For this exercise we calculated the transverse speed of sound, Poisson's ratio and maximum zone-centre phonon frequency without LO shift of 8 crystals of four elements with SevenNet-0, using SevenNet, and collected the results in the table.

```
crystal     structure  transverse speed of sound (km/s)  Poisson's ratio  max. phonon at Γ, no LO shift (cm⁻¹)
GdY3Ti4O12         Pm                             3.187            0.344                                 527.8
Al3InSbAs3       Ima2                             2.319            0.317                                 316.3
Zn2Al3GaO8         Cm                             3.488            0.353                                 786.8
Al4Ni2IrRu       R-3m                             2.218            0.406                                 289.3
Al6CoNiRu4       Cmmm                             2.732            0.356                                 329.6
ZrVCN             R3m                             3.056            0.383                                 557.0
Al4SbAs2P        P3m1                             2.734            0.323                                 411.1
SrRu2PbO6        Imm2                             2.129            0.391                                 507.6
```

No crystal in the table exceeds Zn2Al3GaO8 in maximum zone-centre phonon frequency without LO shift (786.8 cm⁻¹), and none falls below Al4Ni2IrRu (289.3 cm⁻¹). In most cases, the crystal with the higher transverse speed of sound also has the higher maximum zone-centre phonon frequency without LO shift.

A counterexample is found in Al3InSbAs3 and SrRu2PbO6: 2.319 km/s against 2.129 km/s in transverse speed of sound, so Al3InSbAs3 has the higher transverse speed of sound, but 316.3 cm⁻¹ against 507.6 cm⁻¹ in maximum zone-centre phonon frequency without LO shift, so its maximum zone-centre phonon frequency without LO shift is lower. If we take only the 3 crystals that contain oxygen, we find a mean maximum zone-centre phonon frequency without LO shift of 607.4 cm⁻¹, compared with 380.7 cm⁻¹ for all others.